### Computed density, c-axis Drude plasma energy, density of states near the Fermi level and basal-plane product of resistivity and mean free path in a set of crystals that contain zirconium

Calculations with r2SCAN in the unnamed plane-wave code gave the density, c-axis Drude plasma energy, density of states near the Fermi level and basal-plane product of resistivity and mean free path of 8 crystals that contain zirconium, which are collected in the table. The calculations do not establish that every one of these crystals can be produced. Some of them exist only on paper.

| crystal | structure | density (g/cm³) | c-axis Drude plasma energy (eV) | DOS within 0.2 eV of the Fermi level (states/eV per atom) | basal-plane product of resistivity and mean free path (×10⁻¹⁶ Ω m²) |
|---|---|---|---|---|---|
| Zr3Sn | I4/mmm | 7.2 | 3.2 | 0.89 | 12.9 |
| ZrNb2CN2 | I4/mmm | 7.7 | 3.9 | 0.38 | 5.9 |
| Zr2TaC2N | P3m1 | 9.2 | 4.3 | 0.28 | 11.4 |
| Zr2VC3 | P-3m1 | 6.4 | 4.0 | 0.38 | 15.4 |
| Zr2NbCN2 | P-3m1 | 7.3 | 5.8 | 0.30 | 9.7 |
| Zr2WN3 | P-3m1 | 10.0 | 7.0 | 0.45 | 6.6 |
| Zr2TaC3 | P-3m1 | 9.0 | 5.2 | 0.23 | 13.5 |
| ZrF2 | I4/mmm | 5.6 | 5.0 | 0.66 | 28.2 |

Of all entries, Zr2WN3 has the highest density (10.0 g/cm³) and ZrF2 the lowest (5.6 g/cm³). The data indicate that a smaller basal-plane product of resistivity and mean free path is usually found alongside a higher density. One departure from this concerns Zr2TaC2N and ZrNb2CN2. Although the density of Zr2TaC2N is higher, at 9.2 g/cm³ against 7.7 g/cm³, its basal-plane product of resistivity and mean free path is larger, at 11.4 ×10⁻¹⁶ Ω m² against 5.9 ×10⁻¹⁶ Ω m². Of the crystals listed, 4 contain nitrogen. Their mean density is 8.6 g/cm³, while that of the others is 7.0 g/cm³.